### Maximum atomic spin moment and maximum gap near the Fermi level across point defects in crystals that contain silicon

Table of maximum atomic spin moment and maximum gap near the Fermi level for 6 point defects in crystals that contain silicon. The calculations were done in GPAW 26.7.0 with local orbitals with PBE. The structures used here were relaxed with PBEsol first.

<table>
<tr><th>crystal</th><th>crystal structure</th><th>defect</th><th>max. spin moment of an atom (μB)</th><th>max. gap near the Fermi level (eV)</th></tr>
<tr><td>TiSiC2</td><td>P6_3mc</td><td>Sc-doped, cell of 32 atoms</td><td>0.08</td><td>1.09</td></tr>
<tr><td>SiGe2SnO8</td><td>C2</td><td>Sb-doped, cell of 24 atoms</td><td>0.18</td><td>1.56</td></tr>
<tr><td>TiSiGe2N4O2</td><td>P1</td><td>8.33% C</td><td>0.24</td><td>1.39</td></tr>
<tr><td>Si2CN4</td><td>Aea2</td><td>Si vacancy, cell of 27 atoms</td><td>0.30</td><td>3.74</td></tr>
<tr><td>TiSiN2O</td><td>Cc</td><td>25% Cl</td><td>0.39</td><td>2.11</td></tr>
<tr><td>ZrHfSi2O8</td><td>I-4</td><td>Si vacancy (site 2 of 2), cell of 23 atoms</td><td>0.43</td><td>3.60</td></tr>
</table>

Roughly speaking, maximum gap near the Fermi level follows maximum atomic spin moment: a larger maximum atomic spin moment mostly goes with a larger maximum gap near the Fermi level. Compare TiSiGe2N4O2 with 8.33% C with Sb-doped SiGe2SnO8: maximum atomic spin moment is 0.24 μB and 0.18 μB, maximum gap near the Fermi level is 1.39 eV and 1.56 eV. So TiSiGe2N4O2 with 8.33% C has the larger maximum atomic spin moment but the smaller maximum gap near the Fermi level. The maximum atomic spin moment runs from 0.08 μB for Sc-doped TiSiC2 up to 0.43 μB for the Si vacancy in ZrHfSi2O8.